Values of band gaps for crystals of space group P-3m1

The following 7 crystals of space group P-3m1 are shown with band gaps. The calculations used r2SCAN and were run in the unnamed code. Before these calculations, all crystal structures had been relaxed with PBE+D3(BJ). The mean atomic mass was not calculated with the other values. It is taken from the formula.

```
crystal  mean atomic mass (u)  band gap (eV)
VMoS4                   45.86            0.0
VReS4                   60.90            0.0
Pt2Se3S                109.86            0.0
TiSnS4                  49.14            0.5
W2Se3S                 106.11            0.8
ZrSnS4                  56.36            1.1
HfSnS4                  70.91            1.2
```

In this table, the mean atomic mass does not clearly track the band gap.